Below are 14 crystals of space group P4/nmm. Their Fermi velocity, mean nearest-neighbour distance and density of states near the Fermi level were calculated using PBEsol as implemented in VASP. Note on the columns: the mean atomic mass is taken from the formula, not calculated.

| crystal | mean Fermi velocity (×10⁵ m/s) | mean atomic mass (u) | mean nearest-neighbour distance (Å) | DOS within 0.2 eV of the Fermi level (states/eV per atom) |
|---|---|---|---|---|
| AlCu | 9.56 | 45.3 | 2.5160 | 0.248 |
| TaW | 7.23 | 182.4 | 2.7593 | 0.603 |
| TiS | 3.45 | 40.0 | 2.4394 | 0.877 |
| MnFe | 1.98 | 55.4 | 2.3820 | 1.320 |
| InBi | 6.67 | 161.9 | 3.1127 | 0.283 |
| RuW | 4.10 | 142.5 | 2.6906 | 1.120 |
| TaMo | 7.15 | 138.4 | 2.7464 | 0.600 |
| AlNi | 5.01 | 42.8 | 2.4038 | 0.573 |
| ZrCd | 3.73 | 101.8 | 3.0556 | 0.703 |
| FeCo | 3.73 | 57.4 | 2.4170 | 0.798 |
| Bi | 13.49 | 209.0 | 3.2268 | 0.563 |
| TaAu | 2.87 | 189.0 | 2.8084 | 0.988 |
| TiRu | 3.28 | 74.5 | 2.5185 | 0.839 |
| PtRu | 5.37 | 148.1 | 2.6436 | 0.856 |

The highest Fermi velocity belongs to Bi (13.49 ×10⁵ m/s), the lowest Fermi velocity to MnFe (1.98 ×10⁵ m/s). Crystals with a higher density of states near the Fermi level tend to have a lower Fermi velocity.

One exception is RuW, whose density of states near the Fermi level of 1.120 states/eV per atom is higher than the 0.839 states/eV per atom of TiRu, whilst its Fermi velocity, 4.10 ×10⁵ m/s, is higher than 3.28 ×10⁵ m/s. AlNi and Bi have nearly the same density of states near the Fermi level (0.573 states/eV per atom and 0.563 states/eV per atom) but clearly different Fermi velocities (5.01 ×10⁵ m/s and 13.49 ×10⁵ m/s).